Density and volume per atom for a set of crystals that contain lithium: calculated values

Calculations with PBEsol in VASP were carried out for 13 crystals that contain lithium. The table gives the resulting density and volume per atom. The mean atomic mass requires no calculation of the crystal, as it is fixed by the chemical formula.

| crystal | structure | density (g/cm³) | volume per atom (Å³) | mean atomic mass (u) |
|---|---|---|---|---|
| Ba4LiAuPt2As4 | Imm2 | 7.780 | 25.7 | 120 |
| LiInPb2O6 | Pmm2 | 6.992 | 15.0 | 63 |
| LiMg2Au | R-3m | 5.787 | 18.1 | 63 |
| LiAsSe2 | P4/mmm | 5.187 | 19.2 | 60 |
| LiTaNCl | P-6m2 | 7.463 | 13.2 | 59 |
| LiAl2Cd2 | P4/nmm | 4.533 | 20.9 | 57 |
| LiMgGa2 | P2/m | 4.218 | 16.8 | 43 |
| Li7Sn2 | Cmmm | 3.071 | 17.2 | 32 |
| LiNbO3 | Pnma | 4.693 | 10.5 | 30 |
| Li2TiTeO6 | R3 | 4.787 | 9.9 | 29 |
| Li4MoO4 | I4/m | 3.382 | 10.2 | 21 |
| Li3VO4 | Pnma | 2.616 | 10.8 | 17 |
| Li6AsN | P-6m2 | 2.213 | 12.2 | 16 |

As a rule, the crystals whose density is higher are also those whose mean atomic mass is higher. The tendency is not without exceptions. One departure from the trend concerns Li2TiTeO6 and LiMgGa2. With a density of 4.787 g/cm³, Li2TiTeO6 lies above LiMgGa2 at 4.218 g/cm³, but its mean atomic mass, 29 u, is lower than that of LiMgGa2, 43 u. In the case of LiMgGa2 and Li2TiTeO6, the heavier atoms of LiMgGa2 are more than offset by its volume per atom of 16.8 Å³, compared with 9.9 Å³. As a result, LiMgGa2 is the less dense of the two. The comparison of LiTaNCl with LiMg2Au gives a further counterexample. Here LiTaNCl has the higher density (7.463 g/cm³ versus 5.787 g/cm³), and its mean atomic mass, at 59 u, is nevertheless lower than the value of 63 u for LiMg2Au. Although the atoms of LiMg2Au are heavier, it is the less dense of the two because they occupy more space, with a volume per atom of 18.1 Å³ against 13.2 Å³ for LiTaNCl. At the two ends of the range in density are Li6AsN, with 2.213 g/cm³, and Ba4LiAuPt2As4, with 7.780 g/cm³.